## Crystals of space group R3 that contain oxygen: shear modulus, elastic constant C12 and static permittivity

For 15 crystals of space group R3 that contain oxygen, shear modulus, elastic constant C12 and static permittivity were calculated with PBE, using VASP.

| crystal | shear modulus (GPa) | C12 (GPa) | static relative permittivity |
|---|---|---|---|
| LiNbTeO6 | 92.20 | 16.8 | 29.9 |
| Mg2SiSnO6 | 90.34 | 127.3 | 11.2 |
| LuSc2AlO6 | 81.29 | 147.1 | 18.6 |
| MgZnGe2O6 | 74.50 | 133.5 | 14.2 |
| AlIn3O6 | 72.31 | 140.3 | 13.8 |
| NaLiTa2O6 | 71.64 | 41.1 | 49.8 |
| MgZnSiSnO6 | 60.75 | 101.2 | 18.4 |
| MgCdSn2O6 | 56.50 | 119.5 | 12.4 |
| MgGeSn2O6 | 46.79 | 130.0 | 25.4 |
| ZnCdGe2O6 | 42.94 | 114.6 | 18.7 |
| Li2NbPO6 | 42.90 | 122.7 | 16.7 |
| LiSn2SbO6 | 40.21 | 85.0 | 33.9 |
| ZnCdGeSnO6 | 35.58 | 68.9 | 20.4 |
| NaTiAgWO6 | 28.94 | 96.2 | 54.7 |
| Li2NbBiO6 | 19.83 | 78.7 | 22.8 |

Where the static permittivity is higher, the elastic constant C12 is usually lower. The trend fails for LuSc2AlO6 against MgCdSn2O6. Static permittivity: 18.6 and 12.4. Elastic constant C12: 147.1 GPa and 119.5 GPa. So LuSc2AlO6 has the higher static permittivity, yet its elastic constant C12 is higher.

MgGeSn2O6 is also an exception. Its static permittivity is higher than that of MgZnSiSnO6 (25.4 against 18.4), yet its elastic constant C12 is higher (130.0 GPa against 101.2 GPa). LuSc2AlO6 has the highest elastic constant C12 in the table, 147.1 GPa, and LiNbTeO6 the lowest, 16.8 GPa.